**Films that contain fluorine, computed minimum direct gap, electron affinity and ionisation energy**

The table below lists the minimum direct gap, electron affinity and ionisation energy of 10 films that contain fluorine, calculated with PBE in CP2K 2026.2. The crystal structures were relaxed beforehand with PBEsol.

```
crystal          crystal structure                              film  minimum direct gap (eV)  electron affinity (eV)  ionisation energy (eV)
RbLiF2(001)                   C2/c                             3.9 Å                    5.050                    0.97                     6.0
SrPbF4(11-20)                 R-3m                             8.3 Å                    4.825                    1.23                     6.0
CaHfO2F2(11-20)                R3m                             3.7 Å                    4.366                    1.48                     5.8
SrBrF(100)                  P4/nmm                            10.5 Å                    4.319                    1.60                     5.9
BaLiTeF(100)                P4/nmm                             8.9 Å                    1.968                    1.88                     3.8
SnF2(001)                 P4_12_12                             6.2 Å                    3.138                    2.95                     5.9
ZnCdNF(11-20)                 P3m1                             6.8 Å                    0.238                    4.72                     4.9
GaF3(10-10)                   R-3c                             5.7 Å                    3.776                    5.95                     9.7
CsBiF6(11-20)                  R-3                             4.0 Å                    3.298                    6.14                     9.4
Si2Ge2F(010)                     –  13 Å, H-capped, F at the surface                    0.539                    6.49                     6.9
```

- Crystals with a larger minimum direct gap tend to have a smaller electron affinity.
- Comparing GaF3(10-10) with BaLiTeF(100) gives a counterexample. The minimum direct gap is larger for GaF3(10-10) (3.776 eV against 1.968 eV), while the electron affinity is larger (5.95 eV against 1.88 eV).
- The comparison of CsBiF6(11-20) with ZnCdNF(11-20) gives one more exception. CsBiF6(11-20) has the larger minimum direct gap (3.298 eV, against 0.238 eV for ZnCdNF(11-20)), while its electron affinity of 6.14 eV is nonetheless larger than the 4.72 eV found for ZnCdNF(11-20).
- The largest electron affinity in the table belongs to Si2Ge2F(010), at 6.49 eV. The smallest belongs to RbLiF2(001), at 0.97 eV.